Reading a table of films that contain magnesium: surface energy and ionisation energy

For this exercise we take 12 films that contain magnesium and tabulate their surface energy and ionisation energy. Every value was calculated with r2SCAN, using the unnamed plane-wave code.

\begin{tabular}{lrrrr}
\hline
crystal & crystal structure & film & surface energy (J/m²) & ionisation energy (eV) \\
\hline
Mg2ZnCd2S5(100) & Imm2 & 6.0 Å & 0.591 & 6.116 \\
Mg2CdSeS2(010) & Cmc2\_1 & 10.7 Å & 0.527 & 6.405 \\
MgZn2Hg2Te5(100) & I-4m2 & 6.7 Å & 0.269 & 5.145 \\
MgZn2Cd3O6(10-10) & P31m & 15.2 Å & 0.785 & 5.820 \\
MgGeN2(11-20) & P3m1 & 6.4 Å & 1.260 & 5.209 \\
Mg3ZnO4(11-20) & R-3m & 6.0 Å & 2.200 & 4.951 \\
Mg2Cd2HgTeSe4(100) & C2 & 9.7 Å & 0.603 & 6.093 \\
MgO(110) & rock salt & 14.9 Å & 2.482 & 4.832 \\
Mg2Ge(311) & antifluorite & 17.3 Å & 1.295 & 3.809 \\
MgMoN2(11-20) & P6\_3/mmc & 7.2 Å & 3.344 & 3.652 \\
MgZnSeS(11-20) & P3m1 & 10.1 Å & 0.403 & 6.284 \\
MgZn4S5(11-20) & R3m & 7.8 Å & 0.531 & 6.404 \\
\hline
\end{tabular}

Crystals with a higher surface energy tend, on the whole, to have a lower ionisation energy. This does not hold for every pair. Although the surface energy of Mg2ZnCd2S5(100) (0.591 J/m²) is higher than that of MgZn2Hg2Te5(100) (0.269 J/m²), the ionisation energy of Mg2ZnCd2S5(100) is higher: 6.116 eV against 5.145 eV. Averaged over the 4 crystals that contain sulfur, the surface energy comes to 0.513 J/m², compared with 1.530 J/m² for the rest. The surface energy is highest for MgMoN2(11-20) (3.344 J/m²) and lowest for MgZn2Hg2Te5(100) (0.269 J/m²).